Here are 13 crystals of three elements with their volume per atom, band gap and effective electron mass. The values were calculated with PBE+D3(BJ), using CP2K 2026.2.

| crystal | structure | volume per atom (Å³) | band gap (eV) | electron mass (mₑ) |
|---|---|---|---|---|
| NaLi7O4 | P-43m | 8.74 | 4.663 | 0.6 |
| KLi7O4 | P-43m | 9.83 | 4.084 | 0.6 |
| Na2LiF3 | Immm | 11.14 | 6.682 | 0.6 |
| Si4SnC5 | P3m1 | 11.39 | 1.100 | 0.4 |
| LiBiO2 | R-3m | 13.51 | 1.131 | 0.4 |
| Si2GeO6 | C222 | 14.64 | 4.475 | 0.6 |
| AlSbO4 | P3_221 | 14.85 | 2.441 | 0.5 |
| Zn3SeS2 | P3m1 | 20.63 | 1.485 | 0.1 |
| Ga3InP4 | R3m | 21.69 | 0.974 | 0.1 |
| SnSeS | Cm | 24.10 | 0.556 | 0.4 |
| GaIn3S4 | Pm | 24.89 | 0.704 | 0.1 |
| Al4Sb3As | P-43m | 27.54 | 0.793 | 0.2 |
| Ge2Se3S | Cm | 27.74 | 0.737 | 0.5 |

As a rough guide, the crystals whose volume per atom is larger are mostly the ones whose band gap is smaller. An example that does not fit is AlSbO4, whose volume per atom of 14.85 Å³ is larger than the 11.39 Å³ of Si4SnC5, while its band gap, at 2.441 eV, is larger than the 1.100 eV of Si4SnC5. Al4Sb3As and SnSeS go against the trend as well. The volume per atom of Al4Sb3As is larger (27.54 Å³ compared with 24.10 Å³), but its band gap (0.793 eV) is larger than that of SnSeS (0.556 eV). If you separate out the 4 crystals that contain lithium, their mean volume per atom is 10.80 Å³, compared with 20.83 Å³ for the rest.